## Calculated minimum direct gap, electron affinity and ionisation energy of films that contain indium

Calculations with RPBE, run in SIESTA 5.4.2, supplied the minimum direct gap, electron affinity and ionisation energy of the 8 films that contain indium collected in the table below. All values refer to crystal structures that were relaxed beforehand with PBE.

```
crystal           crystal structure    film  minimum direct gap (eV)  electron affinity (eV)  ionisation energy (eV)
GaInN2(110)                   I-42d   3.4 Å                      2.0                     3.7                    5.26
AlIn4As5(11-20)                 R3m   4.3 Å                      1.9                     3.2                    5.03
In5AsP4(100)                   Imm2   8.5 Å                      1.4                     3.6                    4.97
Ga2In3As2P3(100)               Imm2   6.2 Å                      0.9                     4.4                    4.86
Ga2InAs3(100)                 I-4m2  10.4 Å                      0.9                     3.8                    4.65
In5As2P2N(11-20)                R3m   6.2 Å                      0.7                     4.0                    4.69
In2SbAs(11-20)                  R3m   6.8 Å                      0.7                     4.1                    4.57
InN(10-10)                 wurtzite   9.3 Å                      0.5                     4.4                    4.90
```

Of all the crystals listed, GaInN2(110) has the largest minimum direct gap, namely 2.0 eV, and InN(10-10) the smallest, namely 0.5 eV. Broadly speaking, a larger minimum direct gap goes hand in hand with a smaller electron affinity in this table. Not every crystal follows suit. Although Ga2In3As2P3(100) exceeds In5As2P2N(11-20) in minimum direct gap, with 0.9 eV against 0.7 eV, its electron affinity of 4.4 eV is larger than that of In5As2P2N(11-20), which is 4.0 eV.